For 8 crystals that contain gallium I computed volume per atom and transverse speed of sound at the PET-OMat-S level in UPET 0.3.1. The table gives the values.

```
crystal	volume per atom (Å³)	transverse speed of sound (km/s)
Sc4Ga3N7 (C2/m)	10.861	4.622
Al2Ga2SbAs3 (Cmm2)	25.237	2.860
AlGa4As5 (Cm)	23.765	2.858
Ga5BiSb4 (Cm)	30.734	2.176
MnGa2Ir (P4/mmm)	14.093	2.110
KScGa8 (C2/m)	20.651	1.936
Ga3In4Sb7 (R3m)	33.773	1.924
NaLiGa8 (C2/m)	20.112	1.680
```

The largest value of transverse speed of sound in this set, 4.622 km/s, is that of Sc4Ga3N7. The smallest, 1.680 km/s, is that of NaLiGa8. No clear connection between the transverse speed of sound and the volume per atom shows up in these results. I obtain almost equal transverse speeds of sound for KScGa8 and Ga3In4Sb7, 1.936 km/s and 1.924 km/s, yet a volume per atom of 20.651 Å³ for KScGa8 and 33.773 Å³ for Ga3In4Sb7.